Crystals that contain cadmium and their calculated transverse speed of sound, elastic constant C12, density and band gap

The transverse speed of sound, elastic constant C12, density and band gap of 6 crystals that contain cadmium, calculated at the r2SCAN+rVV10 level with the unnamed plane-wave code, are listed in the table.

| crystal | structure | transverse speed of sound (km/s) | C12 (GPa) | density (g/cm³) | band gap (eV) |
|---|---|---|---|---|---|
| Mg3Cd | Cu3Au type | 2.24 | 38.42 | 3.60 | 0.000 |
| Al2CdS4 | spinel | 3.15 | 79.20 | 3.61 | 2.974 |
| Cr2CdS4 | spinel | 2.81 | 78.42 | 4.26 | 1.280 |
| Be3CdO4 | I-42m | 4.14 | 142.08 | 4.87 | 3.638 |
| Cd2TeSe | P3m1 | 1.53 | 40.26 | 5.70 | 0.643 |
| La2MnCdO6 | R-3 | 2.47 | 134.52 | 7.04 | 2.588 |

The upper end of the transverse speed of sound range is occupied by Be3CdO4 (4.14 km/s) and the lower end by Cd2TeSe (1.53 km/s). Crystals with a higher transverse speed of sound tend to show a larger band gap as well. An exception is provided by Mg3Cd and Cd2TeSe: Mg3Cd has the higher transverse speed of sound (2.24 km/s against 1.53 km/s), yet its band gap is smaller (0.000 eV against 0.643 eV).